For 9 films with (010) faces that contain nitrogen, the electron affinity, band gap and ionisation energy were calculated with optB88-vdW using CP2K, and the results are collected in the table below. The crystal structures had been relaxed with PBEsol before these calculations were carried out.

| crystal | crystal structure | film | electron affinity (eV) | band gap (eV) | ionisation energy (eV) |
|---|---|---|---|---|---|
| Y2Sc3N5(010) | Immm | 9.3 Å | 3.410 | 0.176 | 3.587 |
| YSc3InN5(010) | Imm2 | 6.9 Å | 3.242 | 0.756 | 3.998 |
| Sc2AlIn2N5(010) | Imm2 | 6.8 Å | 3.453 | 0.988 | 4.440 |
| Y4InN5(010) | Immm | 4.8 Å | 2.357 | 1.251 | 3.608 |
| AlBN2(010) | Cm | 8.2 Å | 2.958 | 2.031 | 4.989 |
| K4TeC4S3N4(010) | – | 13 Å, Te at the surface | 2.088 | 3.554 | 5.643 |
| K4SeC4S3N4(010) | – | 13 Å, Se at the surface | 2.053 | 3.976 | 6.029 |
| KCSN(010) | – | 13 Å, S at the surface | 2.025 | 4.104 | 6.129 |
| K4C4S3N4O(010) | – | 13 Å, O at the surface | 1.676 | 4.185 | 5.861 |

Crystals with a larger band gap tend to have a higher ionisation energy as well, although the trend is not perfect. The trend does not hold everywhere. Compare Y4InN5(010) and YSc3InN5(010), with a band gap of 1.251 eV and 0.756 eV respectively. Although Y4InN5(010) has the larger band gap, its ionisation energy of 3.608 eV is lower than the 3.998 eV found for YSc3InN5(010).

KCSN(010) has the highest ionisation energy in the table, at 6.129 eV, whereas the lowest ionisation energy belongs to Y2Sc3N5(010), at 3.587 eV. The 4 crystals that contain potassium have a mean ionisation energy of 5.915 eV, compared with 4.124 eV for the others.